# Computed density, effective electron mass, mean nearest-neighbour distance and formation energy for a set of crystals that contain aluminium

The following table reports calculated density, effective electron mass, mean nearest-neighbour distance and formation energy for 18 crystals that contain aluminium, obtained with LDA in CP2K. The calculated densities are expected to be slightly too high, since LDA usually gives volumes slightly smaller than measured.

```
crystal      structure  density (g/cm³)  electron mass (mₑ)  mean nearest-neighbour distance (Å)  formation energy (eV/atom)
Al4Sb3As           R3m              4.2               0.120                                 2.56                      -0.243
Sc2AlGaSe6          R3              5.0               0.503                                 2.55                      -1.180
Al2GaIn2As5       Imm2              5.0               0.044                                 2.47                      -0.340
AlGa2In2P5       I-4m2              4.2               0.113                                 2.40                      -0.363
Al3As2P           P3m1              3.4               0.339                                 2.39                      -0.538
Al3Ga5As5P3       P3m1              4.4               0.102                                 2.39                      -0.418
YAl2Ga2InP6         Cm              3.6               0.213                                 2.38                      -0.486
Al4AsP3          P-43m              2.8               0.298                                 2.37                      -0.599
Al2NCl          Pmn2_1              2.7               0.267                                 2.07                      -1.074
Sc2AlInN4        P-4m2              4.5               0.327                                 2.02                      -1.419
ZnAlInO4          Imma              5.9               0.265                                 1.96                      -2.279
Zn2AlAgSO3          Cm              5.4               0.204                                 1.93                      -1.561
ScAl2GaN4        P-42m              4.1               0.899                                 1.92                      -1.508
AlGa5N6           P31m              5.8               0.212                                 1.91                      -0.969
Al3Ga2InN6          Cm              5.1               0.242                                 1.91                      -1.147
ScAl2InO6        P-3m1              5.0               0.471                                 1.90                      -3.104
ZrAl2O5           Cmcm              4.3               1.460                                 1.87                      -3.436
AlGaO3          I4/mcm              5.3               0.180                                 1.86                      -2.325
```

- The highest formation energy in the table belongs to Al4Sb3As (-0.243 eV/atom) and the lowest formation energy to ZrAl2O5 (-3.436 eV/atom).
- A higher formation energy is, for most of the crystals, accompanied by a larger mean nearest-neighbour distance.
- This trend is not without exceptions. YAl2Ga2InP6 has a higher formation energy than Sc2AlGaSe6 (-0.486 eV/atom against -1.180 eV/atom), yet its mean nearest-neighbour distance is smaller (2.38 Å against 2.55 Å).
- AlGa5N6 and Sc2AlInN4 provide another counterexample, since AlGa5N6 combines the higher formation energy of the two (-0.969 eV/atom vs. -1.419 eV/atom) with a mean nearest-neighbour distance that is smaller than that of Sc2AlInN4 (1.91 Å vs. 2.02 Å).
- Separating the 5 crystals that contain oxygen from the rest gives mean values of the formation energy of -2.541 eV/atom and -0.791 eV/atom, respectively.